Crystals of space group Pmmm: Fermi velocity and maximum atomic spin moment

Using SIESTA with PW91, we calculated the Fermi velocity and maximum atomic spin moment for 11 crystals of space group Pmmm. The table shows what came out. All structures used here had first been relaxed with PBE.

| crystal | mean Fermi velocity (×10⁵ m/s) | max. spin moment of an atom (μB) |
|---|---|---|
| MnFePd2 | 3.7 | 3.99 |
| MnFePt2 | 3.9 | 3.87 |
| MnFeNiPd | 3.3 | 3.55 |
| MnFeNi2 | 3.4 | 3.47 |
| MnCoNi2 | 3.0 | 3.30 |
| FeNiPdPt | 3.4 | 3.22 |
| FeCoPd2 | 2.7 | 3.12 |
| FeNiPdIr | 3.4 | 3.10 |
| FeCoNiPd | 3.5 | 2.93 |
| Mn2AlGa | 4.3 | 2.50 |
| TiCoCu2 | 3.2 | 0.68 |

Mn2AlGa has the highest Fermi velocity here, 4.3 ×10⁵ m/s, while FeCoPd2 has the lowest Fermi velocity, 2.7 ×10⁵ m/s. The Fermi velocity does not follow the maximum atomic spin moment in any obvious direction for this set.